Numerical experiment: minimum direct gaps of crystals that contain tellurium

The following table gives the minimum direct gaps of 7 crystals that contain tellurium. The values are results of r2SCAN+D4 calculations carried out in the unnamed plane-wave code. Structural relaxation preceded these calculations and was done with r2SCAN. Only the mean atomic mass is not a computed value. It is given by the formula of each crystal.

```
crystal,mean atomic mass (u),minimum direct gap (eV)
HgZnTe2 (R3m),130.3,0.4
Cd5Hg2Te6Se (Imm2),129.1,0.5
LaBiTe2O (P4/nmm),123.8,0.9
Cd6TeSe2S3 (Cm),88.0,0.9
CdTe (R3m),120.0,1.2
Ga2Te5 (I4/m),111.1,1.4
In2TeS (Pmn2_1),97.3,1.6
```

On the whole, the minimum direct gap is smaller where the mean atomic mass is higher. An exception is Ga2Te5: its mean atomic mass is higher than that of Cd6TeSe2S3 (111.1 u against 88.0 u), yet its minimum direct gap is larger (1.4 eV against 0.9 eV). The minimum direct gap ranges from 0.4 eV for HgZnTe2 to 1.6 eV for In2TeS.